This table gives calculated values, not measured ones: the defect formation energy and gap between filled and empty levels of 9 point defects in crystals that contain tellurium, obtained with PBE+D3(BJ) in GPAW 26.7.0.

| crystal | crystal structure | defect | defect formation energy (eV) | gap between filled and empty levels (eV) |
|---|---|---|---|---|
| WTeSe | P-6m2 | Se-on-Te antisite, cell of 24 atoms | −0.76 | 0.767 |
| Ga3InTe4 | P3m1 | In-on-Ga antisite (site 2 of 3), cell of 32 atoms | 0.14 | 0.199 |
| Mo4TeSeS6 | Cm | Se-on-S antisite (site 4 of 6), cell of 24 atoms | 0.43 | 0.543 |
| Ga2In2TeSeS2 | P31m | Te-on-In antisite (next to 1 In, 2 Se and 1 Te), cell of 24 atoms | 2.06 | 0.000 |
| Mo2TeSe3 | P-3m1 | Te vacancy, cell of 35 atoms | 2.33 | 0.111 |
| Bi6Te5Se | P3m1 | N interstitial, cell of 37 atoms | 2.50 | 0.000 |
| WMoTeSe3 | Imm2 | W vacancy (next to 2 Se and 4 Te), cell of 23 atoms | 3.08 | 0.000 |
| Mo2TeSe2S | P3m1 | Se vacancy (site 1 of 2), +1.6% biaxial strain in the (0001) plane, cell of 23 atoms | 3.31 | 0.016 |
| W4Te3S5 | Pm | S-on-W antisite (site 2 of 4), cell of 24 atoms | 4.84 | 0.000 |

The table shows a tendency for the defect formation energy to decrease as the gap between filled and empty levels increases. Counter to this tendency, the defect formation energy of the Se vacancy in Mo2TeSe2S (3.31 eV) is higher than that of the Te-on-In antisite in Ga2In2TeSeS2 (2.06 eV), even though the gap between filled and empty levels of the Se vacancy in Mo2TeSe2S is larger (0.016 eV vs 0.000 eV).

The defects are neutral, and their energies refer to atoms exchanged with the pure elements.